Computed maximum gap near the Fermi level and change in volume per atom for point defects in crystals that contain silicon

Listed below are 9 point defects in crystals that contain silicon with their maximum gap near the Fermi level and change in volume per atom, each worked out in GPAW with LDA.

| crystal | crystal structure | defect | max. gap near the Fermi level (eV) | change in volume (%) |
|---|---|---|---|---|
| SiO2 | P4_2/mnm | Nb-doped, cell of 24 atoms | 2.4 | 6.08 |
| Si3Ge3N8 | R3 | Sb-doped, cell of 28 atoms | 1.7 | 3.00 |
| Zr3Si5C8 | P-4 | Sb-doped, cell of 32 atoms | 0.3 | 2.32 |
| SiGe2 | Pmn2_1 | Sb-doped, cell of 24 atoms | 0.3 | 2.24 |
| SiC | zinc blende | 12.5% V | 1.5 | 1.62 |
| SiGe | wurtzite | Sb-doped, cell of 36 atoms | 0.2 | 1.60 |
| Si4Ge5Sn | Cm | Al-doped, cell of 30 atoms | 0.3 | 0.66 |
| Si2Ge | P3m1 | As-doped, cell of 36 atoms | 0.2 | 0.21 |
| Si7Ge | Pmm2 | P-doped, cell of 32 atoms | 0.3 | -1.19 |

Of all the crystals in the table, Nb-doped SiO2 has the largest change in volume per atom at 6.08 %, while P-doped Si7Ge has the smallest change in volume per atom at -1.19 %. On the whole, crystals with a larger change in volume per atom also have a larger maximum gap near the Fermi level, though not every pair follows this. Not all crystals follow this pattern. The change in volume per atom is larger for Sb-doped SiGe (1.60 %) than for P-doped Si7Ge (-1.19 %), whereas the maximum gap near the Fermi level of Sb-doped SiGe (0.2 eV) is smaller than that of P-doped Si7Ge (0.3 eV). If we split the table, the 6 crystals that contain germanium come to a mean change in volume per atom of 1.09 %, against 3.34 % for all others.